Calculated values of band gap, ionisation energy and electron affinity for 7 films with (11-20) faces follow. Method: PBE+D3(BJ). Program: Quantum ESPRESSO. The crystal structures were relaxed beforehand with PBEsol.

| crystal | crystal structure | film | band gap (eV) | ionisation energy (eV) | electron affinity (eV) |
|---|---|---|---|---|---|
| Ca2SbBr(11-20) | P-6m2 | 7.9 Å | 1.1 | 3.8 | 2.70 |
| BaSrZnAs2(11-20) | P3m1 | 8.7 Å | 0.9 | 3.7 | 2.77 |
| NaBiSeS(11-20) | R3m | 8.2 Å | 1.7 | 4.8 | 3.11 |
| Li2Ga2SeS3(11-20) | – | 8 Å, Se at the surface | 2.0 | 6.0 | 3.99 |
| AgBiS2(11-20) | R-3m | 8.0 Å | 0.8 | 4.7 | 3.83 |
| LaH2F(11-20) | P6/mmm | 4.1 Å | 3.2 | 4.8 | 1.65 |
| InAlN2(11-20) | P3m1 | 6.6 Å | 1.2 | 5.4 | 4.25 |

A higher ionisation energy tends to go with a larger band gap. InAlN2(11-20) is an exception: its ionisation energy is higher than that of LaH2F(11-20) (5.4 eV against 4.8 eV), yet its band gap is smaller (1.2 eV against 3.2 eV). The band gap ranges from 0.8 eV for AgBiS2(11-20) to 3.2 eV for LaH2F(11-20).